### Computed values of maximum shift of a host atom and outward shift of the neighbours for point defects in crystals that contain selenium

The table below lists the maximum shift of a host atom and outward shift of the neighbours of 19 point defects in crystals that contain selenium, all of which I calculated with SevenNet-l3i5 in SevenNet.

| crystal | crystal structure | defect | max. shift of a host atom (Å) | mean outward shift of neighbours (Å) |
|---|---|---|---|---|
| Ca6SeSO4 | P-3m1 | O vacancy (site 2 of 2), cell of 35 atoms | 0.2 | 0.155 |
| TaNb3Se8 | P2/m | Se vacancy (site 2 of 4), cell of 23 atoms | 0.4 | 0.367 |
| Zn4SeS3 | P3m1 | S vacancy (site 2 of 3), cell of 31 atoms | 1.0 | -0.225 |
| Mg2Zn3CdSe6 | P3m1 | Mg vacancy (site 1 of 2), cell of 35 atoms | 0.1 | -0.096 |
| CdHg2Se3 | P3m1 | Hg vacancy (site 1 of 2), cell of 23 atoms | 0.3 | -0.220 |
| NbSeS | – | S vacancy, sheet, cell of 35 atoms | 0.5 | 0.280 |
| SnPbSe2 | P4/nmm | Sn-on-Pb antisite, cell of 32 atoms | 0.1 | -0.036 |
| MgZn3CdSe5 | Imm2 | Se vacancy (site 5 of 5), cell of 29 atoms | 0.8 | 0.001 |
| ZrHfSe4 | – | Hf-on-Zr antisite, sheet, cell of 36 atoms | 0.0 | -0.023 |
| MnSe | R-3m | Mn vacancy, cell of 27 atoms | 0.1 | 0.083 |
| Pb5Te4Se | I4/mmm | Te vacancy (site 1 of 2), cell of 29 atoms | 0.1 | 0.055 |
| BeCd3Se2S2 | P3m1 | S-on-Se antisite (next to 3 Be and 1 Cd), cell of 32 atoms | 0.1 | -0.106 |
| In2CdSe4 | P-42m | Se vacancy, cell of 27 atoms | 0.6 | -0.101 |
| NaSbTeSe | R3m | Sb-on-Na antisite, cell of 28 atoms | 0.2 | -0.094 |
| Sb4Te5Se | Cm | Te vacancy (site 5 of 5), cell of 29 atoms | 0.2 | -0.003 |
| Hg2SeS | P3m1 | Hg vacancy (next to 1 S and 3 Se), cell of 35 atoms | 0.3 | -0.281 |
| ZrHf2Se6 | – | Se vacancy (next to 2 Hf and 1 Zr), sheet, cell of 26 atoms | 0.4 | 0.343 |
| WSeS | – | S-on-Se antisite, sheet, cell of 36 atoms | 0.0 | -0.004 |
| Sn3Te2Se | P-3m1 | Te vacancy, cell of 23 atoms | 0.2 | -0.005 |

At the top of the range for outward shift of the neighbours is the Se vacancy in TaNb3Se8 with 0.367 Å, and at the bottom is the Hg vacancy in Hg2SeS with -0.281 Å. As far as this table shows, the maximum shift of a host atom does not follow the outward shift of the neighbours in any obvious way.